# Data set of electronic permittivity, minimum direct gap, minimum optical phonon frequency and static permittivity for crystals that contain zirconium

The table below contains 7 crystals that contain zirconium. For each of them it gives the electronic permittivity, minimum direct gap, minimum optical phonon frequency and static permittivity, which were calculated with LDA using the unnamed code.

<table>
<tr><th>crystal</th><th>electronic relative permittivity</th><th>minimum direct gap (eV)</th><th>min. optical phonon at Γ (cm⁻¹)</th><th>static relative permittivity</th></tr>
<tr><td>ZrPCl (P3m1)</td><td>10.9</td><td>1.8</td><td>144.16</td><td>21.30</td></tr>
<tr><td>Zr2SN2 (P6_3/mmc)</td><td>9.8</td><td>1.6</td><td>76.76</td><td>21.78</td></tr>
<tr><td>ZrHfO4 (P4/mmm)</td><td>5.6</td><td>3.3</td><td>-204.71</td><td>35.53</td></tr>
<tr><td>ZrO2 (P4_2/nmc)</td><td>5.6</td><td>4.1</td><td>142.96</td><td>40.41</td></tr>
<tr><td>BaZrO3 (cubic perovskite)</td><td>4.9</td><td>3.3</td><td>91.14</td><td>71.24</td></tr>
<tr><td>ZrO2 (I4_1/amd)</td><td>4.5</td><td>4.1</td><td>121.19</td><td>14.83</td></tr>
<tr><td>CaZrF6 (Fm-3m)</td><td>2.0</td><td>7.1</td><td>18.57</td><td>5.69</td></tr>
</table>

The electronic permittivity and the minimum direct gap tend to run in opposite directions here: a higher electronic permittivity usually comes with a smaller minimum direct gap. Compare ZrO2 (P4_2/nmc) with BaZrO3. Although ZrO2 (P4_2/nmc) has the higher electronic permittivity (5.6, against 4.9 for BaZrO3), its minimum direct gap of 4.1 eV is larger than the 3.3 eV of BaZrO3. The largest minimum direct gap in the table belongs to CaZrF6, at 7.1 eV. The smallest belongs to Zr2SN2, at 1.6 eV.

The table follows the common convention of listing imaginary phonon frequencies as negative numbers. Any structure with one of these is not stable in its present form.